# Calculated change in volume per atom and distance to the site's neighbours of hafnium-doped crystals

The following table gives calculated values for 14 hafnium-doped crystals: the change in volume per atom and distance to the site's neighbours, obtained with r2SCAN+D3(BJ)-ATM in the unnamed code.

```
crystal    crystal structure                      defect  change in volume (%)  mean distance to neighbours (Å)
YS2                     C2/m  Hf-doped, cell of 24 atoms                -2.440                             2.64
ThPtSn          half-Heusler  Hf-doped, cell of 24 atoms                -2.262                             2.75
PaPt3               P6_3/mmc  Hf-doped, cell of 24 atoms                -1.702                             2.89
CaF2                fluorite  Hf-doped, cell of 24 atoms                -0.644                             2.33
InBi3Se6                  Cm  Hf-doped, cell of 30 atoms                -0.383                             2.71
ZrO2                  rutile  Hf-doped, cell of 24 atoms                -0.288                             2.09
BaSrZr2O6              I-42m  Hf-doped, cell of 40 atoms                -0.208                             2.08
ScPtSb          half-Heusler  Hf-doped, cell of 48 atoms                 0.121                             2.69
ScTaO4                  Pnc2  Hf-doped, cell of 24 atoms                 0.388                             2.08
CuInS2                 I-42d  Hf-doped, cell of 32 atoms                 0.505                             2.42
TaAs                  I4_1md  Hf-doped, cell of 36 atoms                 0.571                             2.64
InAs             zinc blende  Hf-doped, cell of 54 atoms                 0.577                             2.59
TiAl3             Cu3Au type  Hf-doped, cell of 32 atoms                 1.077                             2.83
TiS2               CdI2 type  Hf-doped, cell of 27 atoms                 2.024                             2.51
```

A mean distance to the site's neighbours of 2.08 Å is found for the 3 crystals that contain oxygen, against 2.64 Å for the remaining ones. The distance to the site's neighbours does not rise or fall with the change in volume per atom in any consistent manner here.